Below are band gaps of 9 crystals that contain zirconium. We calculated them with GPAW at the HSE06@PBE level. Before these calculations, all structures had been relaxed with PBE. Mean atomic masses were not calculated. They were taken from the formulas.

```
crystal           band gap (eV)  mean atomic mass (u)
Zr2TeO3 (Pmm2)            1.107                  59.7
Zr2Rh2BiSb (R3m)          1.208                 119.8
ZrGeO4 (P-4m2)            2.311                  38.0
Zr3N4 (I-43d)             2.730                  47.1
K2MgZrO4 (F-43m)          3.417                  32.2
ZrHf2SnO8 (Pm)            4.183                  57.9
ZrO2 (P4_2/mnm)           5.525                  41.1
ZrHf3O8 (I-42m)           6.379                  62.9
ZrHf3O8 (P-1)             6.387                  62.9
```

We see no clear pattern between mean atomic mass and band gap in this set. Averaged over the 3 crystals that contain hafnium, the band gap is 5.650 eV. For the rest it is 2.716 eV.